### Maximum atomic spin moments of crystals that contain molybdenum

SIESTA 5.4.2 was used to calculate maximum atomic spin moments at the AM05 level for 13 crystals that contain molybdenum, and the table reports the values obtained. The mean atomic mass is not a calculated result. It follows directly from the chemical formula.

```
crystal               mean atomic mass (u)  max. spin moment of an atom (μB)
Ba2NiMoO6 (Fm-3m)                       53                              1.56
CoMo (CsCl type)                        77                              1.39
Sr4WMoO8 (Cmmm)                         54                              0.00
Sr2NiMoO6 (Fm-3m)                       43                              1.56
CrNi6Mo (P2_1/m)                        63                              0.00
Al2Mo (antifluorite)                    50                              0.00
HfTiWMoO8 (Pm)                          53                              0.90
Rb4MoS4 (P-43m)                         63                              1.38
Sr2FeMoSe6 (Fm-3m)                      80                              3.10
CrMoN2 (P4/mmm)                         44                              2.21
Cs2MoBr6 (Fm-3m)                        93                              1.61
BaSrNiMoO6 (F-43m)                      48                              1.56
Cs4MoS4 (P-43m)                         84                              1.38
```

No clear relation between mean atomic mass and maximum atomic spin moment is seen in this table.